Listed below are 9 crystals with the spinel structure with their band gap, maximum atomic spin moment, formation energy and lattice parameter a. All values were calculated with PBEsol, using the unnamed code.

| crystal | band gap (eV) | max. spin moment of an atom (μB) | formation energy (eV/atom) | a (Å) |
|---|---|---|---|---|
| CdNi2O4 | 0.00 | 0.7 | −0.8831 | 8.44 |
| Co2NiO4 | 0.00 | 1.2 | −1.0300 | 7.97 |
| Cr2NiO4 | 0.00 | 2.2 | −1.6148 | 8.21 |
| Cr2CdS4 | 0.19 | 2.7 | −0.7151 | 10.15 |
| Cr2CdSe4 | 0.15 | 2.8 | −0.5038 | 10.68 |
| MgCr2Se4 | 0.75 | 2.8 | −0.6744 | 10.61 |
| Cr2CdTe4 | 0.00 | 2.9 | −0.1864 | 11.48 |
| TiFe2O4 | 0.00 | 3.3 | −1.8586 | 8.39 |
| MnGa2O4 | 0.91 | 3.8 | −1.7865 | 8.42 |

The smallest lattice parameter a is that of Co2NiO4, 7.97 Å. The largest is that of Cr2CdTe4, 11.48 Å. The tendency is for the formation energy to be higher in crystals whose lattice parameter a is larger. TiFe2O4 and Co2NiO4 are an exception. The lattice parameter a of TiFe2O4, 8.39 Å, exceeds that of Co2NiO4, 7.97 Å, yet the formation energy of TiFe2O4 is lower: −1.8586 eV/atom against −1.0300 eV/atom.

The band gaps here come from PBEsol, which usually gives smaller values than measurement.